# Computed formation energy and volume per atom of crystals of four elements

The table gives formation energy and volume per atom of 9 crystals of four elements. These are calculated values, obtained with PBE in VASP 6.6.1. Unlike the other columns, mean atomic mass is not a calculated value. It is set by the formula.

| crystal | structure | mean atomic mass (u) | formation energy (eV/atom) | volume per atom (Å³) |
|---|---|---|---|---|
| MgTi2ZnO6 | R3 | 28 | -2.692 | 10.60 |
| Ca2MgZn2O5 | R3m | 32 | -2.137 | 14.51 |
| Li2TaAsO6 | R3 | 37 | -2.088 | 10.78 |
| Na2Al2SiSn | P4mm | 41 | -0.099 | 23.32 |
| Ti12Al3InN4 | Im-3m | 41 | -0.933 | 14.26 |
| YAlBi2O6 | P4/mmm | 63 | -1.819 | 13.64 |
| NdFe4Co2Ge6 | Cmcm | 71 | -0.256 | 14.24 |
| CoNi2Pt2Si4 | P3m1 | 75 | -0.327 | 14.36 |
| Nd2Tm3In4Co2 | Pbam | 125 | -0.403 | 23.71 |

The formation energy of Na2Al2SiSn is the highest in the set (-0.099 eV/atom). The formation energy of MgTi2ZnO6 is the lowest (-2.692 eV/atom). In most cases, a higher formation energy goes with a higher mean atomic mass. The trend fails for Na2Al2SiSn and Nd2Tm3In4Co2. Of the two, Na2Al2SiSn has the higher formation energy, at -0.099 eV/atom against -0.403 eV/atom. Yet its mean atomic mass of 41 u is lower than the 125 u of Nd2Tm3In4Co2.